Here we collect the transverse speed of sound, elastic constant C11, longitudinal speed of sound and density of 8 crystals that contain aluminium. Every value was calculated with SevenNet-0, using SevenNet.

```
crystal               transverse speed of sound (km/s)  C11 (GPa)  longitudinal speed of sound (km/s)  density (g/cm³)
Al2Ga3InSb6 (P3m1)                                 1.8         63                                 3.6              4.9
AlGa4SbAs4 (R3m)                                   2.2         88                                 4.1              4.9
Al2Pt (antifluorite)                               1.9        150                                 4.5              7.9
AlCo2Ag (P-6m2)                                    2.4        200                                 4.7              7.9
Al3NiRhIr (P3m1)                                   1.6        253                                 5.0              9.1
Al2GaAs3 (P3m1)                                    2.8        112                                 5.1              4.1
Al2PN (P3m1)                                       3.6        103                                 7.0              2.8
V3AlO6 (R3)                                        3.0        248                                 7.3              4.5
```

No crystal here goes above the transverse speed of sound of Al2PN, which is 3.6 km/s, or below that of Al3NiRhIr, which is 1.6 km/s. The transverse speed of sound and the density mostly pull in opposite directions here: a higher transverse speed of sound usually comes with a lower density. AlCo2Ag goes against this: its transverse speed of sound is higher than that of Al2Ga3InSb6 (2.4 km/s against 1.8 km/s), yet its density is higher (7.9 g/cm³ against 4.9 g/cm³).

Keep in mind that these calculations say nothing about whether every crystal here can be made, and some are known only on paper.